Below, the formation energy, density and mean nearest-neighbour distance are listed for 11 crystals of space group R3m. These values were obtained from calculations with SevenNet-0 in SevenNet 0.13.0. Unlike the other columns, the mean atomic mass follows from the formula and not from the calculations.

```
crystal     formation energy (eV/atom)  density (g/cm³)  mean nearest-neighbour distance (Å)  mean atomic mass (u)
Ni2CuSn                          -0.11              9.3                                 2.58                 74.91
FeCo3Ni3                          0.07              9.2                                 2.45                 58.39
Sr2ZrHfO6                        -3.31              6.2                                 2.20                 54.09
LaYO2F2                          -3.85              5.5                                 2.37                 49.63
ZnCuSe2                          -0.39              5.3                                 2.43                 71.72
SiGe2C                            0.46              4.7                                 2.12                 46.34
Ga2In2AsP3                       -0.28              4.6                                 2.46                 67.12
ZnGeAsP                          -0.12              4.6                                 2.41                 60.98
ZrSiC2                           -0.11              4.5                                 1.96                 35.83
Si5Ge2C                           0.21              3.4                                 2.21                 37.21
TiSiO4                           -2.94              1.9                                 1.68                 23.32
```

A tendency can be seen for the mean atomic mass to be higher where the density is higher. This does not hold for LaYO2F2 and Ga2In2AsP3. The density of LaYO2F2 is higher (5.5 g/cm³ against 4.6 g/cm³), but its mean atomic mass is lower, at 49.63 u against 67.12 u. For Ga2In2AsP3 a volume per atom of 24.28 Å³ is found, compared with 14.85 Å³ for LaYO2F2. Density being the mean atomic mass over the volume per atom, this larger volume accounts for Ga2In2AsP3 being less dense than LaYO2F2 despite its heavier atoms.